## Crystals that contain caesium, calculated Young's modulus and minimum direct gap

Table lists 15 crystals that contain caesium with Young's modulus and minimum direct gap, calculated with PBEsol in VASP.

<table>
<tr><th>crystal</th><th>Young's modulus (GPa)</th><th>minimum direct gap (eV)</th></tr>
<tr><td>Cs2PtF6 (Fm-3m)</td><td>19.34</td><td>2.71</td></tr>
<tr><td>Cs2Pd2PtS4 (Fmmm)</td><td>25.82</td><td>1.38</td></tr>
<tr><td>CsLaSe2 (R-3m)</td><td>48.04</td><td>2.32</td></tr>
<tr><td>Cs2AgBiBr6 (Fm-3m)</td><td>25.72</td><td>2.22</td></tr>
<tr><td>CsCdBr3 (cubic perovskite)</td><td>35.44</td><td>1.10</td></tr>
<tr><td>CsMnSb (P4/nmm)</td><td>28.50</td><td>0.61</td></tr>
<tr><td>CsLiTa2O6 (Fm-3m)</td><td>303.51</td><td>2.04</td></tr>
<tr><td>CsNaGeBr6 (F-43m)</td><td>14.39</td><td>0.22</td></tr>
<tr><td>Cs2NaYF6 (Fm-3m)</td><td>50.45</td><td>7.08</td></tr>
<tr><td>Cs2NaYBr6 (Fm-3m)</td><td>23.60</td><td>4.17</td></tr>
<tr><td>Cs2Se (P6_3/mmc)</td><td>19.23</td><td>2.02</td></tr>
<tr><td>CsNaNb2O6 (P4/mmm)</td><td>272.32</td><td>1.48</td></tr>
<tr><td>CsBr (rock salt)</td><td>14.81</td><td>4.32</td></tr>
<tr><td>Cs4SnS4 (P-43m)</td><td>18.43</td><td>2.32</td></tr>
<tr><td>Cs2LiGaCl6 (Fm-3m)</td><td>33.30</td><td>2.58</td></tr>
</table>

Minimum direct gap versus Young's modulus: no discernible pattern. Range of minimum direct gap: from 0.22 eV for CsNaGeBr6 to 7.08 eV for Cs2NaYF6.